### Surface energy, mean nearest-neighbour distance and density of states near the Fermi level of films that contain gold

The surface energy, mean nearest-neighbour distance and density of states near the Fermi level of 9 films that contain gold were calculated with SIESTA at the PBEsol level and are collected in the table.

| crystal | crystal structure | film | surface energy (J/m²) | mean nearest-neighbour distance (Å) | DOS within 0.2 eV of the Fermi level (states/eV per atom) |
|---|---|---|---|---|---|
| AuSn2Pb2(100) | Aea2 | 6.9 Å | 0.7 | 2.7848 | 0.50 |
| AuSn(10-10) | NiAs type | 3.8 Å | 0.8 | 2.7758 | 0.68 |
| Ag2Au(10-11) | CdI2 type | 9.6 Å | 1.2 | 2.8532 | 0.29 |
| CuAuSn(001) | I4/mmm | 13.0 Å | 0.9 | 2.7044 | 0.34 |
| AuPdSn8(010) | C222 | 11.6 Å | 0.5 | 2.7895 | 0.45 |
| TlAuP2(11-20) | R3m | 4.0 Å | 0.5 | 2.3911 | 0.50 |
| AuSn4(001) | Ccce | 13.3 Å | 0.7 | 2.8068 | 0.50 |
| Mn2CoAu(110) | P4/mmm | 8.4 Å | 2.1 | 2.4993 | 0.58 |
| SrZnAu5(100) | I-4m2 | 3.6 Å | 1.4 | 2.7892 | 0.36 |

We see no obvious link between density of states near the Fermi level and surface energy in this set. The 5 crystals that contain tin have a mean surface energy of 0.7 J/m², against 1.3 J/m² for the rest.